**Computed mean nearest-neighbour distance and surface energy of films with (010) faces**

The mean nearest-neighbour distance and surface energy of 9 films with (010) faces, calculated at the PET-OMat-S+D3(BJ) level with UPET 0.3.1, are listed in the table.

| crystal | crystal structure | film | mean nearest-neighbour distance (Å) | surface energy (J/m²) |
|---|---|---|---|---|
| Sc4AlN5(010) | Immm | 8.9 Å | 2.146 | 1.608 |
| Al4GaSb4As(010) | Cm | 4.3 Å | 2.550 | 0.656 |
| Li2TiO3(010) | C2/c | 8.6 Å | 1.906 | 2.468 |
| B5P3N2(010) | Imm2 | 14.8 Å | 1.692 | 2.260 |
| AlGaB2N4(010) | Cm | 7.1 Å | 1.608 | 1.616 |
| Na2LaLuS4(010) | C2/m | 10.1 Å | 2.693 | 1.008 |
| Y2AlGaN4(010) | Cm | 3.5 Å | 1.914 | 1.118 |
| MgZnO2(010) | Pmc2_1 | 5.6 Å | 1.901 | 1.469 |
| SnSiO4(010) | P2_1/c | 9.1 Å | 1.794 | 1.258 |

In most cases, the mean nearest-neighbour distance is smaller where the surface energy is higher. An exception is provided by Sc4AlN5(010) and SnSiO4(010): Sc4AlN5(010) has the higher surface energy (1.608 J/m² against 1.258 J/m²), yet its mean nearest-neighbour distance is larger (2.146 Å against 1.794 Å).

The mean surface energy is 1.130 J/m² for the 3 members that contain gallium and 1.679 J/m² for the remainder of the set. Similar surface energies are obtained for Sc4AlN5(010) and AlGaB2N4(010) (1.608 J/m² against 1.616 J/m²), whereas their mean nearest-neighbour distances are clearly distinct (2.146 Å against 1.608 Å).